**Computed degree of spin polarisation near the Fermi level and formation energy across crystals of space group P3m1 that contain nickel**

Calculations with LDA in VASP 6.6.1 give the degree of spin polarisation near the Fermi level and formation energy of 6 crystals of space group P3m1 that contain nickel, collected in the table below. The mean atomic mass is not a result of the calculations. It follows directly from the chemical formula.

| crystal | degree of spin polarisation (%) | mean atomic mass (u) | formation energy (eV/atom) |
|---|---|---|---|
| CdNiO2 | 60.60 | 51 | -0.853 |
| InCoNi | 59.41 | 77 | 0.055 |
| CoNiCuIr | 27.40 | 93 | 0.113 |
| Al2Co2Ni | 49.63 | 46 | -0.280 |
| CoNiCu | 63.08 | 60 | 0.055 |
| Fe3NiPdPt | 36.30 | 88 | 0.043 |

Where the formation energy is higher, the mean atomic mass is mostly higher too. The tendency has exceptions, among them CoNiCu and Fe3NiPdPt. Although the formation energy of CoNiCu is higher, at 0.055 eV/atom against 0.043 eV/atom, its mean atomic mass is lower: 60 u against 88 u. CoNiCuIr tops the list for formation energy with 0.113 eV/atom, while CdNiO2 comes last with -0.853 eV/atom.